Computed values of maximum shift of a host atom and defect formation energy in point defects in crystals that contain germanium

The table lists maximum shift of a host atom and defect formation energy for 15 point defects in crystals that contain germanium. All values were calculated with PBEsol in VASP 6.6.1.

<table>
<tr><th>crystal</th><th>crystal structure</th><th>defect</th><th>max. shift of a host atom (Å)</th><th>defect formation energy (eV)</th></tr>
<tr><td>GeO2</td><td>P3_121</td><td>Ge vacancy, cell of 26 atoms</td><td>0.62</td><td>12.020</td></tr>
<tr><td>Si2GeN4</td><td>P2_1/m</td><td>N vacancy (site 1 of 4), cell of 27 atoms</td><td>0.15</td><td>4.485</td></tr>
<tr><td>Ti4Pt4SiGe3</td><td>Amm2</td><td>Ti vacancy (site 2 of 3), cell of 23 atoms</td><td>0.04</td><td>4.354</td></tr>
<tr><td>SiGe2SnO8</td><td>Cmmm</td><td>O vacancy (next to 2 Ge and 1 Sn), cell of 23 atoms</td><td>0.70</td><td>3.984</td></tr>
<tr><td>Si2GeSnO8</td><td>C2</td><td>O vacancy (site 2 of 4), cell of 23 atoms</td><td>0.47</td><td>3.959</td></tr>
<tr><td>Ge2N2O</td><td>Cmc2_1</td><td>O vacancy, cell of 29 atoms</td><td>0.31</td><td>3.333</td></tr>
<tr><td>Si4Ge5Sn</td><td>I-4m2</td><td>Si interstitial, cell of 31 atoms</td><td>0.17</td><td>3.221</td></tr>
<tr><td>In2Ge2O7</td><td>Fd-3m</td><td>In-on-Ge antisite, cell of 44 atoms</td><td>0.26</td><td>3.183</td></tr>
<tr><td>Si5Ge6Sn</td><td>P3m1</td><td>Ge vacancy (site 5 of 6), cell of 35 atoms</td><td>0.83</td><td>2.796</td></tr>
<tr><td>SiGe3Sn2N8</td><td>Cm</td><td>N vacancy (site 5 of 6), cell of 27 atoms</td><td>0.29</td><td>1.972</td></tr>
<tr><td>Si6GeSn</td><td>P-42m</td><td>Sn-on-Ge antisite, cell of 32 atoms</td><td>0.14</td><td>0.326</td></tr>
<tr><td>ZrTi2GeO8</td><td>Cm</td><td>Ti interstitial, cell of 37 atoms</td><td>0.70</td><td>0.318</td></tr>
<tr><td>Si2GeC</td><td>P3m1</td><td>Ge-on-Si antisite (site 1 of 6), cell of 36 atoms</td><td>0.07</td><td>0.252</td></tr>
<tr><td>Fe3Ge</td><td>Cu3Au type</td><td>N interstitial, cell of 33 atoms</td><td>0.06</td><td>-0.309</td></tr>
<tr><td>SiGeO4</td><td>Pc</td><td>Si-on-Ge antisite, cell of 24 atoms</td><td>0.16</td><td>-3.544</td></tr>
</table>

The maximum shift of a host atom ranges from 0.04 Å for the Ti vacancy in Ti4Pt4SiGe3 to 0.83 Å for the Ge vacancy in Si5Ge6Sn. In this table, the maximum shift of a host atom and the defect formation energy show no clear relation. Of the crystals in the table, 7 contain oxygen. Their mean maximum shift of a host atom is 0.46 Å. For the rest the mean is 0.22 Å. Each defect is neutral. Its energy is computed for exchange of atoms with the pure elements.